The values in this table were calculated, not taken from elsewhere: elastic constant C44 and elastic constant C13 for 18 crystals of space group R-3, from MACE-MPA-0 runs in MACE.

```
crystal     C44 (GPa)  C13 (GPa)
TiCdB2O6        41.84         76
Hf8O13          46.30        140
Li2ReMoO6       82.76         97
CaLu2CrO6       36.71         49
AlCuC2O6         1.15         52
Li2TaAsO6      127.08        112
FeNiC2O6        34.72         66
HfZnO3          16.32         90
ZnGeO3          20.66         82
MgSnO3          66.80         83
Ni6Pd           70.49        120
CoMo6Se8        29.65         34
Cu2ReMoO6       68.19        132
CdHgC2O6        14.71         64
Na2MgSi2O6      19.41         15
InAgGe2O6        0.79         24
HfCdB2O6        45.06         78
Al6WO12        134.94        160
```

Crystals with a higher elastic constant C44 mostly had a higher elastic constant C13 as well. CaLu2CrO6 and HfZnO3 did not fit this. The elastic constant C44 of CaLu2CrO6 was higher (36.71 GPa against 16.32 GPa), but its elastic constant C13 was lower, 49 GPa against 90 GPa. Of all the crystals in the table, Al6WO12 came out with the highest elastic constant C44, 134.94 GPa, while InAgGe2O6 came out with the lowest elastic constant C44, 0.79 GPa. Averaged over the 3 crystals that contain carbon, the elastic constant C44 was 16.86 GPa. For the others the mean was 53.80 GPa.